What you see in the table are the ionisation energy, band gap and electron affinity of 11 films that contain selenium, calculated with LDA using VASP.

\begin{tabular}{lrrrrr}
\hline
crystal & crystal structure & film & ionisation energy (eV) & band gap (eV) & electron affinity (eV) \\
\hline
Mg2SeS(11-20) & R3m & 10.1 Å & 6.37 & 2.8 & 3.538 \\
Zn5Se2S3(11-20) & R3m & 3.8 Å & 6.11 & 2.7 & 3.392 \\
MgSe(001) & rock salt & 5.4 Å & 5.75 & 2.4 & 3.358 \\
Zn3SeS2(100) & Imm2 & 7.6 Å & 6.05 & 2.3 & 3.772 \\
Zn5TeSe4(11-20) & R3m & 6.0 Å & 5.70 & 1.7 & 4.010 \\
GeSe2(010) & Fdd2 & 15.5 Å & 5.92 & 1.3 & 4.610 \\
MgSnSeS(11-20) & R3m & 7.8 Å & 4.90 & 1.2 & 3.678 \\
Bi3SbTe5Se(010) & Cm & 4.3 Å & 4.81 & 1.0 & 3.839 \\
SnPbSe2(110) & – & 9 Å, Sn at the surface & 5.13 & 0.8 & 4.382 \\
Li2Bi2Se3S(100) & Imm2 & 11.2 Å & 5.03 & 0.7 & 4.312 \\
TlSe(101) & I4/mcm & 7.8 Å & 4.99 & 0.5 & 4.500 \\
\hline
\end{tabular}

If you sort by band gap, the ionisation energy tends to climb along with it. It is a tendency, not a strict rule. MgSnSeS(11-20) and SnPbSe2(110) go against the trend. MgSnSeS(11-20) has the larger band gap of the two (1.2 eV versus 0.8 eV), but its ionisation energy of 4.90 eV is lower than the 5.13 eV we get for SnPbSe2(110).